The band gap and effective hole mass of crystals that contain caesium

The values in the table were not taken from experiment but calculated with SCAN in VASP 6.6.1: they gave the band gap and effective hole mass of 20 crystals that contain caesium.

\begin{tabular}{lrrr}
\hline
crystal & structure & band gap (eV) & hole mass (mₑ) \\
\hline
CsSnI2Br & P4/mmm & 0.37 & 0.040 \\
CsGeBr3 & cubic perovskite & 0.63 & 0.055 \\
CsMnSb & P4/nmm & 0.90 & 0.627 \\
CsGeCl3 & cubic perovskite & 0.96 & 0.087 \\
CsLi2Sb & Heusler & 1.04 & 0.250 \\
CsPbBr3 & cubic perovskite & 1.90 & 0.164 \\
CsInCl3 & Fm-3m & 1.92 & 0.711 \\
Cs2AgBiCl6 & Fm-3m & 1.98 & 0.415 \\
CsAu3Se2 & P-3m1 & 2.16 & 0.562 \\
CsAu3Te2 & P-3m1 & 2.22 & 0.719 \\
CsAu3S2 & P-3m1 & 2.32 & 0.567 \\
CsLuCdSe3 & Cmcm & 2.62 & 0.507 \\
CsLiSe & P4/nmm & 2.80 & 1.032 \\
CsLuCdS3 & Cmcm & 3.18 & 0.737 \\
CsPbBr3 & Pnma & 3.18 & 1.511 \\
CsCaBr3 & cubic perovskite & 5.17 & 1.378 \\
CsGaF4 & I-4m2 & 6.47 & 5.491 \\
CsKH2F4 & I422 & 7.23 & 2.865 \\
CsScF4 & I-4m2 & 7.24 & 5.234 \\
CsHF2 & I4/mcm & 7.27 & 2.609 \\
\hline
\end{tabular}

Crystals with a larger band gap mostly had a larger effective hole mass as well, though the tendency was not strict. This did not hold for Cs2AgBiCl6 and CsMnSb. Although the band gap was larger for Cs2AgBiCl6 (1.98 eV) than for CsMnSb (0.90 eV), the effective hole mass of Cs2AgBiCl6 (0.415 mₑ) was smaller than that of CsMnSb (0.627 mₑ). The largest effective hole mass in the table belonged to CsGaF4, at 5.491 mₑ, while CsSnI2Br had the smallest effective hole mass, at 0.040 mₑ.